Table of computed band gap and formation energy for crystals of space group P-4m2

Below we give the band gap and formation energy for 11 crystals of space group P-4m2, as calculated with r2SCAN in GPAW. We derive the mean atomic mass from each formula, independently of the calculations.

<table>
<tr><th>crystal</th><th>mean atomic mass (u)</th><th>band gap (eV)</th><th>formation energy (eV/atom)</th></tr>
<tr><td>ZrTiO4</td><td>34</td><td>2.81</td><td>-3.411</td></tr>
<tr><td>LuTaO4</td><td>70</td><td>2.54</td><td>-3.318</td></tr>
<tr><td>Cs3TlSn2Cl12</td><td>70</td><td>3.14</td><td>-1.661</td></tr>
<tr><td>Mg3Zn3Se4S2</td><td>54</td><td>2.57</td><td>-1.197</td></tr>
<tr><td>HgCdSe2</td><td>118</td><td>0.20</td><td>-0.516</td></tr>
<tr><td>Li4Ag2BiSb</td><td>72</td><td>0.00</td><td>-0.443</td></tr>
<tr><td>NbPt2Mo5</td><td>120</td><td>0.00</td><td>-0.162</td></tr>
<tr><td>Mg3CdCu8</td><td>58</td><td>0.00</td><td>-0.107</td></tr>
<tr><td>AlSbAs2</td><td>75</td><td>0.00</td><td>-0.006</td></tr>
<tr><td>Si14GeC</td><td>30</td><td>0.30</td><td>0.083</td></tr>
<tr><td>TiV3Mo8</td><td>81</td><td>0.00</td><td>0.246</td></tr>
</table>

A larger band gap mostly goes with a lower formation energy in this set. The trend does not hold for Si14GeC and Li4Ag2BiSb. Although the band gap of Si14GeC is larger (0.30 eV against 0.00 eV), its formation energy is higher (0.083 eV/atom against -0.443 eV/atom).